The degree of spin polarisation near the Fermi level, density of states near the Fermi level and net spin moment per atom of 11 crystals of space group P-6m2 were calculated with PBE. The program was CP2K. The results are in the table. All structures were first relaxed. This was done with PBEsol.

```
crystal,degree of spin polarisation (%),DOS within 0.2 eV of the Fermi level (states/eV per atom),net moment per atom (μB)
CrWN2,56,0.743,0.4
MnGa2PbO6,22,0.141,0.4
Co2Pd2SiGe,33,0.653,0.4
Sc2CoSnO6,70,0.210,0.3
CoRu3,15,0.865,0.3
Co2NiIr,31,1.156,1.2
Mn2AlAs3,9,0.547,1.1
MnMoCN,10,0.650,0.6
VAlHN2,27,0.194,0.1
MnGa2SnO6,18,0.215,0.4
Ru4SiGe,30,1.234,0.2
```

Compare the density of states near the Fermi level with the net spin moment per atom. No clear pattern appears. The mean density of states near the Fermi level is 0.189 states/eV per atom for the 3 crystals that contain oxygen. For the others it is 0.755 states/eV per atom.